Calculated values of density and lattice parameter a are tabulated for 8 crystals of space group I-4 that contain tellurium. The method is MACE-MPA-0+D3(BJ) and the program MACE. The mean atomic mass is fixed by the formula and is not an output of the calculations.

```json
[
  {"crystal": "AlGaCu2Te4", "density (g/cm³)": 5.619, "a (Å)": 6.0179, "mean atomic mass (u)": 91.77},
  {"crystal": "MgCu2GeTe4", "density (g/cm³)": 5.428, "a (Å)": 6.0899, "mean atomic mass (u)": 91.80},
  {"crystal": "CaCu2GeTe4", "density (g/cm³)": 5.182, "a (Å)": 6.2370, "mean atomic mass (u)": 93.77},
  {"crystal": "ZnCu2GeTe4", "density (g/cm³)": 5.963, "a (Å)": 6.0217, "mean atomic mass (u)": 96.94},
  {"crystal": "MgCu2SnTe4", "density (g/cm³)": 5.513, "a (Å)": 6.1677, "mean atomic mass (u)": 97.56},
  {"crystal": "CdCu2GeTe4", "density (g/cm³)": 5.996, "a (Å)": 6.1318, "mean atomic mass (u)": 102.82},
  {"crystal": "Al2HgTe4", "density (g/cm³)": 5.641, "a (Å)": 6.1834, "mean atomic mass (u)": 109.28},
  {"crystal": "In2HgTe4", "density (g/cm³)": 6.410, "a (Å)": 6.2616, "mean atomic mass (u)": 134.38}
]
```

At 6.2616 Å, the lattice parameter a of In2HgTe4 is the largest in the table. That of AlGaCu2Te4, 6.0179 Å, is the smallest. Crystals with a larger lattice parameter a mostly have a higher mean atomic mass as well. Compare CaCu2GeTe4 with CdCu2GeTe4: the lattice parameter a is 6.2370 Å and 6.1318 Å respectively, so CaCu2GeTe4 has the larger lattice parameter a, yet its mean atomic mass is lower (93.77 u against 102.82 u).

Calculations of this kind do not show whether all of these crystals can be made, and some exist only on paper.